**Mean nearest-neighbour distance, formation energy and density for a set of crystals that contain titanium**

For 15 crystals that contain titanium, the mean nearest-neighbour distance, formation energy and density were calculated with MS2 using VASP 6.6.1. The results are given in the table. Mean atomic masses were computed from the formula of each crystal and are not results of the calculations.

```
crystal	mean atomic mass (u)	mean nearest-neighbour distance (Å)	formation energy (eV/atom)	density (g/cm³)
TiTaW2 (P4/mmm)	149.1	2.7501	0.012	15.47
TiRh2W (P4/mmm)	109.4	2.7105	-0.418	12.60
TiTa3C4 (Cmmm)	79.8	2.2025	-0.698	12.29
HfTiCN (P4/mmm)	63.1	2.2041	-1.435	9.65
TiNbRu2 (P4/mmm)	85.7	2.6610	-0.499	9.52
Ti2W2Si3Ge (Pmm2)	77.5	2.6038	-0.200	8.79
TiNbPb2O6 (Pmm2)	65.1	2.0829	-2.257	8.36
BaTiSnPbO6 (F-43m)	60.7	2.1534	-2.469	7.72
TiIn (P4/mmm)	81.3	2.9600	-0.262	7.26
Ba2TiSnO6 (Fm-3m)	53.7	2.1703	-2.909	6.66
TiSnO3 (Amm2)	42.9	1.9447	-2.418	5.77
Ti4C3N (Pm-3m)	30.2	2.1500	-1.189	5.04
Mg4HfTiO8 (P222_1)	32.3	1.9773	-3.147	4.82
Mg4HfTiS8 (P222_1)	41.4	2.4435	-1.529	3.33
MgTiO3 (P4mm)	24.0	1.8890	-2.873	3.24
```

A higher density is mostly accompanied by a higher mean atomic mass in this table. One deviation concerns HfTiCN and TiIn: with 9.65 g/cm³ against 7.26 g/cm³, HfTiCN has the higher density, yet its mean atomic mass, 63.1 u, is lower than the 81.3 u of TiIn. The volume per atom is 18.6 Å³ for TiIn and 10.9 Å³ for HfTiCN. This difference outweighs the higher mean atomic mass of TiIn, which is therefore the less dense of the two. TiTaW2 has the highest density of all entries, 15.47 g/cm³, while MgTiO3 has the lowest density, 3.24 g/cm³.